Mean nearest-neighbour distance and density for a set of crystals of two elements

We have now completed MEAM calculations in LAMMPS 22 Jul 2025 for 7 crystals of two elements, and the table below gives the resulting mean nearest-neighbour distance and density for each of them.

```
crystal         mean nearest-neighbour distance (Å)  density (g/cm³)
Si5C (P3m1)                                    2.15              2.5
Fe4Co (R-3m)                                   2.46              8.0
Fe3Pd (Fm-3m)                                  2.52              9.2
Ni2Pt (P2_1/m)                                 2.53             13.9
CoCu3 (P4/mmm)                                 2.55              8.8
Co5Pd3 (Amm2)                                  2.59             10.1
CaMg (R-3m)                                    3.44              1.7
```

No consistent trend links the mean nearest-neighbour distance to the density across these crystals. The mean nearest-neighbour distance ranges from 2.15 Å for Si5C up to 3.44 Å for CaMg.